Computed bulk modulus, shear modulus and formation energy of crystals of space group P-6m2

This page collects the bulk modulus, shear modulus and formation energy of 8 crystals of space group P-6m2, as calculated with PBE in VASP.

| crystal | bulk modulus (GPa) | shear modulus (GPa) | formation energy (eV/atom) |
|---|---|---|---|
| TaVN2 | 324 | 236 | -1.11 |
| Nb2MoCN2 | 311 | 192 | -0.66 |
| RhRu3 | 297 | 167 | 0.00 |
| TiNbAlC | 160 | 115 | -0.69 |
| Sc4GaIn | 69 | 38 | -0.41 |
| Al4AsPS3 | 75 | 14 | -0.44 |
| CsRbNi2Cl6 | 15 | 6 | -1.23 |
| In3I2Br | 15 | 5 | -0.61 |

The table shows no clear relationship between the shear modulus and the formation energy. The formation energy is highest for RhRu3 and lowest for CsRbNi2Cl6, at 0.00 eV/atom and -1.23 eV/atom respectively.